Calculated formation energy and density of states near the Fermi level of crystals of space group P4/mmm that contain cobalt

For a first look at crystals of space group P4/mmm that contain cobalt, the table shows the formation energy and density of states near the Fermi level of 10 of them, as calculated with r2SCAN in GPAW 26.7.0. You do not need a calculation for the mean atomic mass: it comes straight from the formula.

```
crystal     formation energy (eV/atom)  DOS within 0.2 eV of the Fermi level (states/eV per atom)  mean atomic mass (u)
Al4CoNi2Pt                      -0.699                                                       0.44                 59.92
Mn2CoPt                         -0.417                                                       0.45                 90.97
LaGa5Co                         -0.411                                                       0.32                 78.07
TaCo2Ir                         -0.299                                                       0.61                122.76
NbCo2Pt                         -0.290                                                       0.32                101.46
NbCo2Ir                         -0.236                                                       0.64                100.75
TaCo2Rh                         -0.232                                                       0.65                100.43
Fe4Co5Ni                        -0.160                                                       0.53                 57.67
TiNbCo6                         -0.049                                                       0.78                 61.80
NbCo2Ru                         -0.047                                                       0.92                 77.96
```

Crystals with a higher formation energy mostly have a higher density of states near the Fermi level as well. NbCo2Pt and Mn2CoPt go against this. With -0.290 eV/atom, NbCo2Pt has the higher formation energy (for Mn2CoPt it is -0.417 eV/atom), but the density of states near the Fermi level of NbCo2Pt, 0.32 states/eV per atom, is lower than that of Mn2CoPt, 0.45 states/eV per atom.